### Calculated minimum optical phonon frequency, mean nearest-neighbour distance, maximum zone-centre phonon frequency without LO shift and density of states near the Fermi level of crystals that contain silicon

The table lists the minimum optical phonon frequency, mean nearest-neighbour distance, maximum zone-centre phonon frequency without LO shift and density of states near the Fermi level of 20 crystals that contain silicon. All values were calculated with HSE06 in the unnamed code.

```
crystal      structure  min. optical phonon at Γ (cm⁻¹)  mean nearest-neighbour distance (Å)  max. phonon at Γ, no LO shift (cm⁻¹)  DOS within 0.2 eV of the Fermi level (states/eV per atom)
SiSnAs2          I-42d                             40.2                               2.5011                                 405.1                                                       0.03
SiSnP2           I-42d                             53.9                               2.4006                                 499.7                                                       0.04
Ti2TaSi2        P4/mbm                             91.3                               2.4967                                 468.2                                                       0.32
Pd4SiGe         P4/mmm                             93.5                               2.4674                                 359.7                                                       0.23
Ti2WSi2         P4/mbm                             95.3                               2.4601                                 500.7                                                       0.28
TaMoSi           P-62m                             96.4                               2.5495                                 465.5                                                       0.24
Cd2Si     antifluorite                            104.5                               2.7894                                 176.6                                                       0.16
LaSi2         I4_1/amd                            107.3                               2.5904                                 452.4                                                       0.33
Zr3WSi2           Fmm2                            115.2                               2.6797                                 393.8                                                       0.50
Nb2CoSi2          Immm                            122.4                               2.3902                                 490.9                                                       0.44
NiIrSi2         Pmc2_1                            123.8                               2.3195                                 455.1                                                       0.22
Nb2CuSi2          Immm                            133.0                               2.4537                                 457.4                                                       0.35
WSi2              Fddd                            175.5                               2.5884                                 419.7                                                       0.16
PdPtSi    half-Heusler                            179.8                               2.4572                                 320.2                                                       0.38
NbSi2             Fddd                            204.2                               2.5343                                 443.3                                                       0.20
PtSi2         fluorite                            262.2                               2.4892                                 312.9                                                       0.19
WSi2            I4/mmm                            263.8                               2.5809                                 450.6                                                       0.05
NiSi2         fluorite                            313.9                               2.3317                                 336.6                                                       0.24
CoSi2         fluorite                            340.7                               2.2935                                 350.0                                                       0.26
Be2Si     antifluorite                            376.7                               2.2839                                 450.6                                                       0.09
```

For these crystals, knowing the density of states near the Fermi level does not help to guess the maximum zone-centre phonon frequency without LO shift. Zr3WSi2 has the highest density of states near the Fermi level, with 0.50 states/eV per atom. SiSnAs2 has the lowest, with 0.03 states/eV per atom.